# Table of surface energy and mean nearest-neighbour distance for films that contain nickel

This table covers 13 films that contain nickel. For each it gives surface energy and mean nearest-neighbour distance, as calculated with EAM using LAMMPS.

| crystal | crystal structure | film | surface energy (J/m²) | mean nearest-neighbour distance (Å) |
|---|---|---|---|---|
| Ni2Cu3(100) | C2/m | 3.6 Å | 2.759 | 2.469 |
| CoNiPt(010) | Imm2 | 5.4 Å | 2.397 | 2.495 |
| Co2Ni3Cu2(11-20) | R3m | 3.7 Å | 2.048 | 2.460 |
| FeCoNi(11-20) | P3m1 | 6.3 Å | 2.029 | 2.462 |
| FeNi4(100) | C2/m | 10.8 Å | 1.953 | 2.436 |
| AlNi(10-10) | R-3m | 6.3 Å | 1.714 | 2.435 |
| Ni3Mo(100) | Pmmn | 8.5 Å | 1.687 | 2.450 |
| Fe2CoNi(110) | P4/mmm | 6.2 Å | 1.668 | 2.433 |
| FeNi(101) | P4/mmm | 12.3 Å | 1.536 | 2.493 |
| Al5Ni2(11-20) | R-3m | 5.7 Å | 1.367 | 2.510 |
| Al3Ni2(0001) | P-3m1 | 19.6 Å | 1.364 | 2.429 |
| NiAu(10-10) | R-3m | 5.7 Å | 1.327 | 2.561 |
| Ni2AgAu(010) | C2/m | 8.3 Å | 1.314 | 2.565 |

No clear link between surface energy and mean nearest-neighbour distance appears in these data. Ni2AgAu(010) has the largest mean nearest-neighbour distance in the table, 2.565 Å. Al3Ni2(0001) has the smallest mean nearest-neighbour distance, 2.429 Å.